None of the values in this table are measured. The bulk modulus, Young's modulus, density and lattice parameter a of these 6 crystals of space group P31m come from r2SCAN+D3(BJ)-ATM calculations carried out in the unnamed plane-wave code.

| crystal | bulk modulus (GPa) | Young's modulus (GPa) | density (g/cm³) | a (Å) |
|---|---|---|---|---|
| Mg3ZnCd2Se3S3 | 58.8 | 52 | 4.0 | 7.1227 |
| Mg3Zn2CdSe3S3 | 61.4 | 57 | 3.8 | 7.0293 |
| Al6As5P | 80.2 | 113 | 3.5 | 6.8722 |
| MgZn3Cd2O6 | 129.8 | 87 | 5.7 | 5.8015 |
| Mg2Zn3CdO6 | 135.2 | 108 | 5.1 | 5.7267 |
| MgZn2Si3N6 | 182.9 | 255 | 4.3 | 5.2668 |

If we sort the table by lattice parameter a, Mg3ZnCd2Se3S3 comes out on top with 7.1227 Å and MgZn2Si3N6 at the bottom with 5.2668 Å. Every crystal holds the opposite place in the ranking by lattice parameter a to its place in the ranking by bulk modulus.